For 8 crystals of space group R-3, the density, band gap and volume per atom were computed with LDA. The program used was SIESTA 5.4.2. The table summarises the results. The column of mean atomic masses requires no calculation of this kind, since it is determined by the formula alone.

| crystal | density (g/cm³) | band gap (eV) | mean atomic mass (u) | volume per atom (Å³) |
|---|---|---|---|---|
| MgSnSe3 | 5.204 | 0.000 | 75.99 | 24.25 |
| TiZnI6 | 5.800 | 0.304 | 109.33 | 31.30 |
| MnGeO3 | 5.709 | 0.471 | 35.11 | 10.21 |
| LiBiO3 | 7.268 | 0.873 | 52.78 | 12.06 |
| CdTiO3 | 6.052 | 3.036 | 41.65 | 11.43 |
| MgTiO3 | 4.000 | 3.636 | 24.03 | 9.98 |
| MgZrO3 | 4.806 | 4.516 | 32.71 | 11.30 |
| MgHfO3 | 7.499 | 5.036 | 50.16 | 11.11 |

The table suggests a connection between volume per atom and mean atomic mass. Crystals with a larger volume per atom usually show a higher mean atomic mass as well. The tendency does not hold for every pair. Compare CdTiO3 and MgHfO3: CdTiO3 has the larger volume per atom (11.43 Å³ against 11.11 Å³), while its mean atomic mass is lower (41.65 u against 50.16 u). The volume per atom ranges from 9.98 Å³ for MgTiO3 to 31.30 Å³ for TiZnI6. The series MgTiO3 9.98 Å³, MgZrO3 11.30 Å³, MgHfO3 11.11 Å³ is instructive. Only one element changes, moving down a group of the periodic table, but the volume per atom does not change in one direction throughout.